A table of formation energy, volume per atom, bulk modulus and Young's modulus for crystals of three elements

Here we look at 12 crystals of three elements. Their formation energy, volume per atom, bulk modulus and Young's modulus, given in the table, come from calculations with SevenNet-l3i5 carried out in SevenNet 0.13.0.

| crystal | formation energy (eV/atom) | volume per atom (Å³) | bulk modulus (GPa) | Young's modulus (GPa) |
|---|---|---|---|---|
| Ta6AgAu (Pm-3) | 0.1229 | 18.149 | 191 | 101.7 |
| WMoC (R3m) | -0.0518 | 12.770 | 240 | 208.4 |
| CaZn3O4 (Amm2) | -1.7307 | 14.266 | 99 | 61.9 |
| SnSiO4 (Cmmm) | -1.9965 | 10.147 | 216 | 308.0 |
| GaIn3Sb4 (P-43m) | -0.1200 | 34.887 | 35 | 35.5 |
| Cu5AuSn6 (C2/m) | -0.0370 | 20.052 | 73 | 49.3 |
| MgScCu2 (Heusler) | -0.2344 | 16.064 | 97 | 85.1 |
| TiAl4W (Amm2) | -0.2730 | 15.368 | 129 | 123.5 |
| PdPtTe4 (P2_1/c) | -0.3142 | 25.139 | 81 | 40.7 |
| Mg3ZnF8 (Imm2) | -3.2683 | 11.539 | 90 | 117.0 |
| Ga2CdO4 (Cc) | -1.5561 | 13.970 | 65 | 57.8 |
| La2In8Co (P4/mmm) | -0.3801 | 25.250 | 56 | 49.0 |

Broadly speaking, the crystals with a larger volume per atom are those with a lower Young's modulus, though the link is a tendency rather than a rule. A case that runs against it is Ta6AgAu, whose volume per atom of 18.149 Å³ exceeds the 13.970 Å³ of Ga2CdO4, while its Young's modulus of 101.7 GPa is higher than the value for Ga2CdO4, 57.8 GPa.